The following 10 crystals of space group P-3m1 were calculated with optB88-vdW in CP2K 2026.2, and the table reports their density of states near the Fermi level, formation energy and mean nearest-neighbour distance.

```
crystal,DOS within 0.2 eV of the Fermi level (states/eV per atom),formation energy (eV/atom),mean nearest-neighbour distance (Å)
CaLa2Hf,1.3,0.197,3.44
CaLa2Zr,1.2,0.171,3.45
CaLa2Sc,1.4,0.092,3.50
Ba2Bi2Te5,1.1,-0.666,3.30
NbSnS4,0.4,-0.803,2.56
Zr2MoN3,0.5,-1.417,2.25
HfTaN2,0.4,-1.446,2.25
ZrTa2N3,0.4,-1.483,2.21
HfNb2N3,0.4,-1.537,2.22
Zr2HfN3,0.3,-2.017,2.27
```

A higher formation energy usually goes with a higher density of states near the Fermi level in this table. The trend does not hold for CaLa2Hf and CaLa2Sc. Although the formation energy of CaLa2Hf is higher (0.197 eV/atom compared with 0.092 eV/atom), its density of states near the Fermi level of 1.3 states/eV per atom is lower than the 1.4 states/eV per atom of CaLa2Sc. The 3 crystals that contain calcium have a mean density of states near the Fermi level of 1.3 states/eV per atom, compared with 0.5 states/eV per atom for the others.